### Computed ionisation energy, minimum direct gap and mean nearest-neighbour distance of selected films that contain sodium

This table gives the ionisation energy, minimum direct gap and mean nearest-neighbour distance of 12 films that contain sodium, as obtained from PBE calculations carried out in VASP 6.6.1.

| crystal | crystal structure | film | ionisation energy (eV) | minimum direct gap (eV) | mean nearest-neighbour distance (Å) |
|---|---|---|---|---|---|
| KNa2I3(001) | – | 11 Å, Na at the surface | 6.111 | 3.36 | 3.33 |
| Na2Te(110) | antifluorite | 15.5 Å | 4.682 | 2.08 | 3.12 |
| KNa2Cl3(110) | – | 8 Å, Na at the surface | 6.047 | 3.41 | 3.10 |
| Na3Sb(0001) | P6_3/mmc | 4.8 Å | 2.772 | 0.56 | 3.07 |
| Na2PdAs2(100) | Cmcm | 6.0 Å | 2.499 | 0.57 | 2.66 |
| Na2BrF(110) | P4/mmm | 11.2 Å | 6.511 | 4.43 | 2.54 |
| NaS(11-20) | P6_3/mmc | 6.8 Å | 4.140 | 1.30 | 2.46 |
| Na3Ag2F5(010) | Immm | 9.7 Å | 5.011 | 1.51 | 2.38 |
| Na2HgO2(100) | I4/mmm | 3.5 Å | 3.117 | 1.61 | 2.07 |
| NaCuO2(100) | C2/m | 8.6 Å | 5.447 | 0.78 | 1.98 |
| Na2LiCo3O6(100) | C2/m | 6.3 Å | 3.081 | 0.35 | 1.98 |
| NaNO2(010) | Imm2 | 8.2 Å | 6.222 | 1.82 | 1.56 |

The highest ionisation energy in the table belongs to Na2BrF(110), with 6.511 eV, and the lowest ionisation energy to Na2PdAs2(100), with 2.499 eV. Looking down the table, one sees that the ionisation energy mostly follows the minimum direct gap: crystals with a larger minimum direct gap usually have a higher ionisation energy. The trend does not hold for Na2HgO2(100) and NaCuO2(100). Although Na2HgO2(100) has the larger minimum direct gap of the two (1.61 eV against 0.78 eV), its ionisation energy is lower than that of NaCuO2(100) (3.117 eV against 5.447 eV). Here, too, the tendency does not hold for KNa2Cl3(110) compared with NaNO2(010). With 3.41 eV, KNa2Cl3(110) has the larger minimum direct gap of the two (against 1.82 eV for NaNO2(010)), but its ionisation energy, 6.047 eV, is lower than that of NaNO2(010), 6.222 eV.